### Computed mean nearest-neighbour distance and Young's modulus of crystals of space group C2 that contain nitrogen

We calculated the mean nearest-neighbour distance and Young's modulus of 9 crystals of space group C2 that contain nitrogen. The method was PET-OMat-S, and the program was UPET. The results fill the table below.

```
crystal     mean nearest-neighbour distance (Å)  Young's modulus (GPa)
Sc3B5N8                                   1.575                 143.00
Si3Ge2SnN8                                1.781                 267.98
TiMoN                                     2.058                 209.81
Ta3Nb3C2N4                                2.106                 397.97
Ta3Nb3C5N                                 2.134                 347.61
Sc3Al2InN6                                2.137                 315.08
Sc4AlInN6                                 2.184                 307.59
Ta3Nb3PN5                                 2.223                 421.08
ZrHf2CN2                                  2.276                 375.39
```

There is a clear trend. A higher Young's modulus tends to come with a larger mean nearest-neighbour distance. A few crystals may break it. Ta3Nb3C2N4 and Sc4AlInN6 go against the trend. The Young's modulus is 397.97 GPa for Ta3Nb3C2N4 and 307.59 GPa for Sc4AlInN6. But the mean nearest-neighbour distance is 2.106 Å for Ta3Nb3C2N4 and 2.184 Å for Sc4AlInN6, so it is smaller for Ta3Nb3C2N4. ZrHf2CN2 has the largest mean nearest-neighbour distance in the table, at 2.276 Å. Sc3B5N8 has the smallest, at 1.575 Å.